Overview of the density of states near the Fermi level and Fermi velocity of crystals of two elements

I computed the density of states near the Fermi level and Fermi velocity of 15 crystals of two elements at the PBEsol+SOC level with Elk, and the table below summarizes the values. Prior to these calculations, the crystal structures were relaxed with PBE. Unlike the other columns, the mean atomic mass was not calculated but obtained from the formula.

```
crystal	structure	DOS within 0.2 eV of the Fermi level (states/eV per atom)	mean atomic mass (u)	mean Fermi velocity (×10⁵ m/s)
ZrN	rock salt	0.332	53	10.21
NbAl	P4/mmm	0.528	60	5.49
TiAg	P4/nmm	0.610	78	3.72
LaS	rock salt	0.591	85	6.74
TaC	rock salt	0.324	96	9.29
TaSi	rock salt	0.619	105	6.20
WSe3	ReO3 type	0.755	105	5.34
YTe	rock salt	0.583	108	7.72
InRh	CsCl type	0.593	109	3.94
TiW	Cmmm	1.383	116	3.86
CuHg	CsCl type	0.274	132	13.30
WMo	Cmmm	0.531	140	7.46
GePb	zinc blende	0.175	140	8.04
YbTe	rock salt	1.032	150	1.04
InBi	P4/nmm	0.192	162	4.84
```

Of the crystals in the table, CuHg has the highest Fermi velocity (13.30 ×10⁵ m/s) and YbTe the lowest (1.04 ×10⁵ m/s). In general, the density of states near the Fermi level is lower where the Fermi velocity is higher, though not in every case. For YTe and InBi, the trend is reversed: YTe has the higher Fermi velocity of the two (7.72 ×10⁵ m/s and 4.84 ×10⁵ m/s), but the density of states near the Fermi level of YTe (0.583 states/eV per atom) is higher than that of InBi (0.192 states/eV per atom).